For 12 crystals that contain strontium, the table gives the band gaps as calculated with PBE+D3(BJ). The calculations were run in Quantum ESPRESSO 7.5. I should mention that the geometries were relaxed with PBEsol before these calculations were done. The mean atomic mass column does not come from the calculations but from the chemical formula.

| crystal | structure | mean atomic mass (u) | band gap (eV) |
|---|---|---|---|
| SrCd3O4 | R-3m | 61.1 | 0.528 |
| BaSrAg4O4 | I-4m2 | 72.0 | 1.674 |
| SrZn3O4 | R-3m | 43.5 | 1.488 |
| CsSrF3 | cubic perovskite | 55.5 | 6.500 |
| SrC2S2N2 | C2/c | 29.1 | 3.771 |
| SrCa3O4 | R-3m | 34.0 | 3.462 |
| SrAg2O2 | I4_1/amd | 67.1 | 1.561 |
| BaSrZnAs2 | P3m1 | 88.0 | 0.000 |
| Sr4Sb2O | I4/mmm | 87.1 | 0.943 |
| SrCaSbI | Pmmm | 94.1 | 0.000 |
| BaSrO4 | Pmn2_1 | 48.2 | 2.546 |
| SrCaPb2S6 | I-42m | 73.4 | 0.000 |

Crystals with a larger band gap mostly have a lower mean atomic mass. BaSrAg4O4 and SrCd3O4 go against this. The band gap of BaSrAg4O4 is larger (1.674 eV against 0.528 eV), but its mean atomic mass is higher than that of SrCd3O4 (72.0 u against 61.1 u). CsSrF3 and SrZn3O4 go against the tendency as well: CsSrF3 has the larger band gap (6.500 eV against 1.488 eV), yet its mean atomic mass of 55.5 u is higher than the 43.5 u of SrZn3O4.